The electron affinity, minimum direct gap and ionisation energy in this table were calculated for 10 films with (010) faces with PBEsol. The calculations were run in CP2K 2026.2. All structures used here had first been relaxed with r2SCAN.

```
crystal         crystal structure    film  electron affinity (eV)  minimum direct gap (eV)  ionisation energy (eV)
YNbO4(010)                   C2/c   5.5 Å                    3.12                     4.06                    7.18
Sc2HfGeO7(010)                 Cm   8.8 Å                    2.80                     3.91                    6.71
KSeCN(010)                   Pbcm  13.4 Å                    1.88                     3.62                    5.48
Nb2O5(010)                   Pmmn  12.9 Å                    4.61                     2.23                    5.89
NbVO5(010)                     Cm   9.2 Å                    5.20                     1.82                    6.87
MgZn2O3(010)                 Imm2   9.7 Å                    4.60                     1.71                    6.26
YScN2(010)                   C2/m   9.9 Å                    2.61                     0.70                    3.20
Ge2SiN4(010)               P2_1/m   4.5 Å                    5.51                     0.58                    6.04
HgP4(010)                  P2_1/c  13.0 Å                    4.58                     0.42                    5.01
YCN(010)                     C2/m   9.3 Å                    2.57                     0.36                    2.91
```

The ionisation energy and the minimum direct gap tend to rise together: a higher ionisation energy usually comes with a larger minimum direct gap. For MgZn2O3(010) (ionisation energy 6.26 eV, minimum direct gap 1.71 eV) and KSeCN(010) (ionisation energy 5.48 eV, minimum direct gap 3.62 eV), the tendency fails: the higher ionisation energy belongs to MgZn2O3(010), yet its minimum direct gap is smaller.